## Calculated Poisson's ratio, shear modulus, Debye temperature and elastic constant C33 of crystals of four elements

All values in the table were calculated with PET-OMAD-S using UPET 0.3.1. They cover the Poisson's ratio, shear modulus, Debye temperature and elastic constant C33 of 8 crystals of four elements.

| crystal | Poisson's ratio | shear modulus (GPa) | elastic Debye temperature (K) | C33 (GPa) |
|---|---|---|---|---|
| ZrHf3Al2C2 (P3m1) | 0.2131 | 88.38 | 407.96 | 228 |
| Al3Ga2BAs6 (P3m1) | 0.2765 | 38.64 | 353.58 | 161 |
| HfSiGeC (P3m1) | 0.3116 | 46.04 | 331.90 | 164 |
| ZnCu2GeSe4 (I-42m) | 0.3256 | 26.40 | 260.07 | 88 |
| HgGeAsN (P3m1) | 0.3162 | 29.34 | 241.77 | 157 |
| LiGaSnS4 (I-4) | 0.2578 | 14.45 | 241.49 | 47 |
| Ba2CuIO2 (R-3m) | 0.3546 | 13.10 | 179.06 | 61 |
| CaCu2SiTe4 (I-42m) | 0.4296 | 6.69 | 126.53 | 42 |

The elastic constant C33 follows the shear modulus in most cases: a higher shear modulus, a higher elastic constant C33. LiGaSnS4 and Ba2CuIO2 do not follow this: LiGaSnS4 has the higher shear modulus (14.45 GPa against 13.10 GPa), but its elastic constant C33 is lower (47 GPa against 61 GPa). Splitting the table into the 3 crystals that contain copper and the rest gives mean elastic constants C33 of 64 GPa and 151 GPa. ZrHf3Al2C2 has the highest elastic constant C33 in the table (228 GPa), and CaCu2SiTe4 has the lowest elastic constant C33 (42 GPa).